For each of 6 films that contain nitrogen, the table records the work function and density of states near the Fermi level as calculated with vdW-DF-cx in SIESTA 5.4.2. Structural relaxation had been carried out earlier with PBE.

```
crystal	crystal structure	film	work function (eV)	DOS within 0.2 eV of the Fermi level (states/eV per atom)
CoN(110)	zinc blende	7.5 Å	5.160	0.7
MoN(11-20)	P6_3/mmc	7.1 Å	4.163	0.6
TiMoN2(10-10)	P-3m1	7.4 Å	4.134	0.6
NbN(11-20)	NiAs type	7.5 Å	3.725	0.5
Zr2HfCN2(001)	Immm	19.6 Å	2.143	0.3
Hf5CN4(110)	I4/m	20.4 Å	2.292	0.3
```

On the whole, the work function is larger where the density of states near the Fermi level is higher.